For 17 crystals that contain aluminium, I computed the estimated Vickers hardness and Debye temperature with VASP at the r2SCAN+D3(BJ) level, and the results are collected in the following table.

\begin{tabular}{lrr}
\hline
crystal & estimated Vickers hardness (GPa) & elastic Debye temperature (K) \\
\hline
AlGaIn2N4 (P-42m) & 12.23 & 515 \\
AlIn3N4 (P-43m) & 10.22 & 452 \\
AlAs (Pa-3) & 7.73 & 425 \\
AlGaIn2P4 (P3m1) & 6.32 & 374 \\
Al3GaSb2P2 (P-4m2) & 6.16 & 370 \\
Al3Sb2P (Imm2) & 5.74 & 354 \\
Al4Ga2Sb3As2P (Pm) & 5.92 & 338 \\
Al4Sb3P (P-43m) & 5.50 & 337 \\
Al3GaSb2As2 (Amm2) & 5.82 & 332 \\
Al4Ga2Sb3As3 (Pm) & 5.80 & 327 \\
Al4Sb3As (P-43m) & 5.30 & 319 \\
Al3InSb2As2 (Amm2) & 5.16 & 303 \\
AlGaIn2As4 (Pmm2) & 5.53 & 301 \\
AlSb (zinc blende) & 4.92 & 298 \\
AlSb (wurtzite) & 4.80 & 295 \\
AlGaInSb3 (P3m1) & 4.05 & 241 \\
AlGaIn2Sb4 (Pmm2) & 4.10 & 236 \\
\hline
\end{tabular}

The table shows a general trend of higher estimated Vickers hardnesses in crystals with higher Debye temperatures. Compared with Al3GaSb2As2, Al3Sb2P has a higher Debye temperature, 354 K against 332 K. Its estimated Vickers hardness, however, is lower: 5.74 GPa for Al3Sb2P and 5.82 GPa for Al3GaSb2As2. AlGaIn2N4 has the highest Debye temperature in the table, at 515 K, while AlGaIn2Sb4 has the lowest, at 236 K. Of the crystals in the table, 12 contain antimony. Their mean Debye temperature is 312 K, compared with 413 K for the remaining ones.